Results for point defects in crystals that contain carbon: maximum shift of a host atom, outward shift of the neighbours, density of states near the Fermi level and defect formation energy

The table below lists the maximum shift of a host atom, outward shift of the neighbours, density of states near the Fermi level and defect formation energy of 15 point defects in crystals that contain carbon, all calculated with r2SCAN in VASP.

| crystal | crystal structure | defect | max. shift of a host atom (Å) | mean outward shift of neighbours (Å) | DOS within 0.4 eV of the Fermi level (states/eV per atom) | defect formation energy (eV) |
|---|---|---|---|---|---|---|
| Hf4BC3 | Pm-3m | Hf vacancy (next to 6 C), cell of 31 atoms | 0.113 | 0.1 | 0.34 | 10.13 |
| Hf4C3N | Pm-3m | Hf vacancy (next to 4 C and 2 N), cell of 31 atoms | 0.129 | 0.1 | 0.16 | 6.81 |
| MoSi3C4 | P3m1 | Si vacancy (site 3 of 3), cell of 31 atoms | 0.224 | 0.2 | 0.26 | 5.52 |
| Si5GeC4 | Cm | Si vacancy (site 4 of 5), cell of 29 atoms | 0.852 | 0.4 | 0.09 | 4.26 |
| Zr5CN4 | C2/m | N vacancy (site 2 of 2), cell of 29 atoms | 0.086 | 0.1 | 0.30 | 3.68 |
| Ti2NbCN2 | P3m1 | Ti vacancy (next to 6 N), cell of 23 atoms | 0.094 | 0.1 | 0.33 | 3.51 |
| MoSiC2 | P3m1 | Mo vacancy (site 1 of 2), cell of 31 atoms | 0.115 | 0.0 | 0.41 | 3.31 |
| TaSiC2 | R3m | Si vacancy, cell of 27 atoms | 0.406 | 0.4 | 0.26 | 3.28 |
| W2MoC3 | P-6m2 | C vacancy (next to 3 Mo and 3 W), cell of 23 atoms | 0.030 | 0.0 | 0.28 | 2.80 |
| Ti4AlGeC2 | P-6m2 | Ge vacancy, cell of 31 atoms | 0.077 | 0.0 | 0.47 | 2.25 |
| YC2 | I4/mmm | C vacancy, cell of 23 atoms | 0.504 | -0.5 | 0.23 | 0.65 |
| ZrNbCN | P4/mmm | C vacancy, cell of 31 atoms | 0.139 | 0.1 | 0.36 | 0.48 |
| Zr3TiC4 | Pm-3m | Ti-on-Zr antisite, cell of 32 atoms | 0.052 | -0.1 | 0.14 | 0.34 |
| Nb2VCN2 | I4/mmm | C vacancy, cell of 29 atoms | 0.118 | -0.1 | 0.38 | 0.15 |
| TaVC | P3m1 | Ta-on-V antisite, cell of 27 atoms | 0.033 | 0.0 | 0.39 | -0.09 |

- The Hf vacancy in Hf4BC3 has the highest defect formation energy in the table, at 10.13 eV, and the Ta-on-V antisite in TaVC has the lowest defect formation energy, at -0.09 eV.
- As a rule, though not a strict one, the outward shift of the neighbours increases along with the defect formation energy.
- The Hf vacancy in Hf4BC3 and the Si vacancy in TaSiC2 run against this pattern. The Hf vacancy in Hf4BC3 has the higher defect formation energy (10.13 eV vs. 3.28 eV), and still its outward shift of the neighbours, 0.1 Å, is smaller than the 0.4 Å found for the Si vacancy in TaSiC2.
- A second exception is the Mo vacancy in MoSiC2, which has a higher defect formation energy than the C vacancy in ZrNbCN (3.31 eV against 0.48 eV), yet its outward shift of the neighbours is smaller than that of the C vacancy in ZrNbCN (0.0 Å against 0.1 Å).
- For the Mo vacancy in MoSiC2 and the Si vacancy in TaSiC2 the defect formation energy is nearly the same, 3.31 eV and 3.28 eV, whereas the outward shift of the neighbours differs clearly: 0.0 Å for the Mo vacancy in MoSiC2 and 0.4 Å for the Si vacancy in TaSiC2.

The energies below are for neutral defects, where atoms are exchanged with the pure elements.